In the unnamed code, we ran r2SCAN calculations on 16 crystals of space group P3m1 that contain carbon. The table holds the resulting density and lattice parameter a. Keep in mind that the mean atomic mass is given by the formula. It is not an output of the calculations.

| crystal | density (g/cm³) | mean atomic mass (u) | a (Å) |
|---|---|---|---|
| CaGeCO | 3.4 | 35 | 3.695 |
| TiAlCN | 3.8 | 25 | 3.470 |
| Si2Ge3C | 4.4 | 48 | 3.694 |
| NbSi3Ge2C2 | 4.5 | 43 | 3.475 |
| Si7PbC8 | 4.6 | 31 | 3.150 |
| Zr2Si4Ge5C | 4.8 | 56 | 3.397 |
| Si6Ge7Pb2C | 5.2 | 69 | 3.925 |
| Si4Ge2PbC3 | 5.5 | 50 | 3.168 |
| Ge9Sn4C3 | 5.7 | 73 | 3.882 |
| Zr3Nb3C4 | 6.8 | 60 | 3.245 |
| TaSi2SnC2 | 7.4 | 63 | 3.087 |
| TaMo2SiC4 | 7.4 | 56 | 3.375 |
| TiNb4CN4 | 7.5 | 49 | 2.964 |
| V3Ga2WC2 | 8.6 | 63 | 2.952 |
| TaV2MoCN3 | 9.3 | 54 | 2.837 |
| TaMoCO | 11.6 | 76 | 2.898 |

Crystals with a larger lattice parameter a tend to have a lower density. One exception is Si6Ge7Pb2C, whose lattice parameter a of 3.925 Å is larger than the 3.470 Å of TiAlCN, whilst its density, 5.2 g/cm³, is higher than 3.8 g/cm³. The largest lattice parameter a in the table belongs to Si6Ge7Pb2C and the smallest lattice parameter a to TaV2MoCN3.